Calculated formation energy and mean nearest-neighbour distance of crystals that contain mercury

Listed here are 7 crystals that contain mercury together with their formation energy and mean nearest-neighbour distance, each value having been calculated at the PBEsol level in GPAW 26.7.0.

```
crystal     structure  formation energy (eV/atom)  mean nearest-neighbour distance (Å)
Ca4Li2CdHg       R-3m                       -0.26                                 3.26
LiCdHg6        P4/mmm                       -0.13                                 3.09
LuYHg6           R-3m                       -0.40                                 3.03
Zn3HgTe4           Cm                       -0.33                                 2.65
Cd3HgSe4           Pm                       -0.47                                 2.63
Cs2HgBiF6       Fm-3m                       -2.22                                 2.50
Zn3HgSe4           Cm                       -0.54                                 2.47
```

As a rule, those crystals whose mean nearest-neighbour distance is larger also have a formation energy that is higher. An exception is Ca4Li2CdHg compared with LiCdHg6. Its mean nearest-neighbour distance is larger: 3.26 Å versus 3.09 Å. Its formation energy is lower: -0.26 eV/atom versus -0.13 eV/atom.

The formation energy is highest for LiCdHg6, with -0.13 eV/atom, and lowest for Cs2HgBiF6, with -2.22 eV/atom. A similar mean nearest-neighbour distance does not imply a similar formation energy: Cs2HgBiF6 and Zn3HgSe4 have mean nearest-neighbour distances of 2.50 Å and 2.47 Å but formation energies of -2.22 eV/atom and -0.54 eV/atom.